### Crystals of space group Amm2: calculated band gaps

For 11 crystals of space group Amm2, the band gaps were computed with r2SCAN. The program used was GPAW. The table summarises the results. It should be mentioned that the crystal structures were taken from an earlier relaxation with PBEsol. The column of mean atomic masses requires no calculation of this kind, since it is determined by the formula alone.

| crystal | mean atomic mass (u) | band gap (eV) |
|---|---|---|
| In4SbAs3 | 100.7 | 0.000 |
| TiTaCo12W2 | 81.5 | 0.000 |
| Ga4SbAs3 | 78.2 | 0.165 |
| Ti3Ga4Mo3 | 71.0 | 0.000 |
| Ca2Mg2ScHfGe4 | 64.3 | 0.000 |
| Al4SbAs3 | 56.8 | 1.169 |
| Zr2Si3Ge | 56.6 | 0.000 |
| Al2In2AsP3 | 56.4 | 1.579 |
| RbNbS3 | 54.9 | 0.264 |
| TaSbO5 | 54.7 | 1.954 |
| Al2Ga2AsP3 | 45.2 | 1.664 |

The series Al4SbAs3 1.169 eV, Ga4SbAs3 0.165 eV, In4SbAs3 0.000 eV is instructive. Only one element changes, moving down a group of the periodic table, and the band gap falls at every step. In most cases, a crystal whose band gap is larger has a mean atomic mass that is lower. Not every crystal fits this picture. For Ga4SbAs3 the band gap is 0.165 eV, which is larger than the 0.000 eV of Zr2Si3Ge, but for Zr2Si3Ge the mean atomic mass is 56.6 u, and that of Ga4SbAs3, 78.2 u, is higher. If we separate the 3 crystals that contain aluminium from the rest, we find an average band gap of 1.471 eV for this group and 0.298 eV for the remaining crystals.